## Computed densities of states near the Fermi level for a set of crystals that contain silicon

Calculations with r2SCAN, carried out in VASP 6.6.1, gave the densities of states near the Fermi level of 16 crystals that contain silicon shown in the table. The geometries used here were taken from earlier relaxations with PBEsol. The mean atomic mass in the table was obtained from the chemical formula and was not a result of the calculations. These calculations did not establish whether every crystal listed can be synthesised. Some are known only as hypothetical structures.

```
crystal	mean atomic mass (u)	DOS within 0.2 eV of the Fermi level (states/eV per atom)
ZrSi3Ge3C (Pmm2)	50.67	0.108
CoNiSi2Ge2 (R3m)	53.18	0.181
NiPt5Si3 (Amm2)	124.26	0.204
TiTa2Si6 (C222)	64.25	0.220
ZrNbSi2Ge2 (C2)	64.26	0.234
Ni2Pd2SiGe3 (Pm)	72.03	0.308
CoNiW2Si2 (R-3m)	90.25	0.313
CoNiSiGe (Pmn2_1)	54.59	0.315
ZrPd3Si3Ge (Pm)	70.92	0.358
PdPt3Ir2Si3 (Amm2)	128.93	0.393
Ti4AlSiC2 (Pm)	33.82	0.397
Ta2Si3C5 (I-4m2)	50.62	0.409
TiPtSi4 (Amm2)	59.21	0.477
NiPd2RuSi2 (P3m1)	71.46	0.484
TaSiSnC (Pmm2)	84.94	0.507
LuNi2Si2 (I4/mmm)	69.71	0.560
```

Within this table, the mean atomic mass could not be predicted from the density of states near the Fermi level. The mean density of states near the Fermi level was 0.251 states/eV per atom among the 6 crystals that contain germanium and 0.396 states/eV per atom among those that did not.